## Worked example with crystals that contain lead and their mean nearest-neighbour distance and density

For this exercise we took 15 crystals that contain lead and calculated their mean nearest-neighbour distance and density with r2SCAN, using GPAW. The results are in the table. The mean atomic mass depended only on the formula, so it was not part of the calculated results.

| crystal | mean atomic mass (u) | mean nearest-neighbour distance (Å) | density (g/cm³) |
|---|---|---|---|
| PbTe (Cmcm) | 167.4 | 3.281 | 7.894 |
| PbTe (zinc blende) | 167.4 | 3.149 | 5.782 |
| ScAuPb2 (Heusler) | 164.1 | 3.147 | 11.360 |
| Pb4TeSe3 (Pm-3m) | 149.2 | 3.135 | 8.037 |
| Ca2Au2Pb (P4/mbm) | 136.3 | 2.966 | 9.027 |
| HgPbSe2 (P-4m2) | 141.4 | 2.768 | 6.782 |
| PbSbS2 (P6_3/mmc) | 98.3 | 2.763 | 5.979 |
| CoPb (P6/mmm) | 133.1 | 2.667 | 12.178 |
| PbO (rock salt) | 111.6 | 2.605 | 10.479 |
| MgHgGePbAs4 (I-4) | 100.6 | 2.529 | 6.111 |
| Cs2PbClF6 (Fm-3m) | 62.2 | 2.416 | 4.518 |
| Ba2SnPbO6 (Fm-3m) | 69.7 | 2.249 | 7.758 |
| Cd2PbO4 (Pbam) | 70.9 | 2.200 | 8.798 |
| CaPbF6 (Fm-3m) | 45.2 | 2.087 | 3.744 |
| BaWMoPbO8 (I-4) | 62.7 | 1.925 | 6.548 |

When we sorted the crystals by mean atomic mass, the mean nearest-neighbour distance mostly rose along with it: where the mean atomic mass was higher, the mean nearest-neighbour distance was usually larger too. The trend did not hold for every pair. PbO had the higher mean atomic mass (111.6 u against 98.3 u), yet its mean nearest-neighbour distance (2.605 Å) was smaller than that of PbSbS2 (2.763 Å). Looking down the mean nearest-neighbour distance column, we found the largest value for PbTe (Cmcm) (3.281 Å) and the smallest for BaWMoPbO8 (1.925 Å).